### Table of layer spacing, energy above the bulk and band gap, sheets that contain selenium

This entry records calculated layer spacing, energy above the bulk and band gap for 19 sheets that contain selenium. All values were obtained with optB88-vdW as implemented in CP2K.

\begin{tabular}{lrrrr}
\hline
crystal & form & layer spacing (Å) & energy above the bulk (J/m²) & band gap (eV) \\
\hline
Al2SeS & 2 layers & 8.062 & 0.342 & 1.74 \\
Ge2SeS & 2 layers & 5.504 & 0.531 & 1.41 \\
WSe2 & 2 layers & 6.687 & 0.414 & 1.39 \\
Mo2SeS3 & 2 layers & 6.256 & 0.425 & 1.03 \\
GaIn3Se4 & 2 layers & 8.334 & 0.327 & 0.82 \\
W2SeS3 & 3 layers & 6.347 & 0.489 & 0.76 \\
Hf3Se5S & 2 layers & 6.212 & 0.382 & 0.74 \\
ZrHfSe2S2 & 2 layers & 6.058 & 0.387 & 0.71 \\
HfSe2 & 2 layers & 6.252 & 0.403 & 0.67 \\
PtSnSe4 & 2 layers & 5.807 & 0.381 & 0.64 \\
PtSe2 & 2 layers & 5.382 & 0.443 & 0.43 \\
PtSeS & 3 layers & 5.305 & 0.497 & 0.40 \\
BiSbTe2Se & 3 layers & 10.301 & 0.360 & 0.39 \\
HfPtSe2S2 & 2 layers & 5.996 & 0.463 & 0.27 \\
TiSe2 & 2 layers & 6.170 & 0.429 & 0.00 \\
TaPtTe2Se2 & 2 layers & 6.603 & 0.399 & 0.00 \\
HfTaSe2S2 & 2 layers & 6.068 & 0.472 & 0.00 \\
HfSnSe2S2 & 2 layers & 6.091 & 0.386 & 0.00 \\
HfWSe4 & 2 layers & 6.564 & 0.417 & 0.00 \\
\hline
\end{tabular}

Within this set, the layer spacing shows no evident dependence on the band gap.